**Crystals with the cubic perovskite structure that contain sulfur: mean nearest-neighbour distance, density and formation energy**

Calculated with PBEsol in VASP 6.6.1, the mean nearest-neighbour distance, density and formation energy of 7 crystals with the cubic perovskite structure that contain sulfur are collected in the table below.

```json
[
  {"crystal": "BaHfS3", "mean nearest-neighbour distance (Å)": 2.6747, "density (g/cm³)": 5.67, "formation energy (eV/atom)": -1.879},
  {"crystal": "BaTiS3", "mean nearest-neighbour distance (Å)": 2.5804, "density (g/cm³)": 4.32, "formation energy (eV/atom)": -1.688},
  {"crystal": "LaAlS3", "mean nearest-neighbour distance (Å)": 2.5023, "density (g/cm³)": 4.41, "formation energy (eV/atom)": -1.462},
  {"crystal": "YTiS3", "mean nearest-neighbour distance (Å)": 2.4972, "density (g/cm³)": 3.94, "formation energy (eV/atom)": -1.345},
  {"crystal": "VPbS3", "mean nearest-neighbour distance (Å)": 2.4897, "density (g/cm³)": 6.05, "formation energy (eV/atom)": -0.498},
  {"crystal": "PrCrS3", "mean nearest-neighbour distance (Å)": 2.4609, "density (g/cm³)": 5.11, "formation energy (eV/atom)": -1.140},
  {"crystal": "ScFeS3", "mean nearest-neighbour distance (Å)": 2.3903, "density (g/cm³)": 3.80, "formation energy (eV/atom)": -0.504}
]
```

Among these crystals, BaHfS3 has the largest mean nearest-neighbour distance, at 2.6747 Å, while ScFeS3 has the smallest, at 2.3903 Å. Crystals with a higher formation energy mostly have a smaller mean nearest-neighbour distance. With a formation energy of −0.498 eV/atom, VPbS3 exceeds PrCrS3 (−1.140 eV/atom) in this respect, yet the mean nearest-neighbour distance of VPbS3, 2.4897 Å, is larger than that of PrCrS3, 2.4609 Å.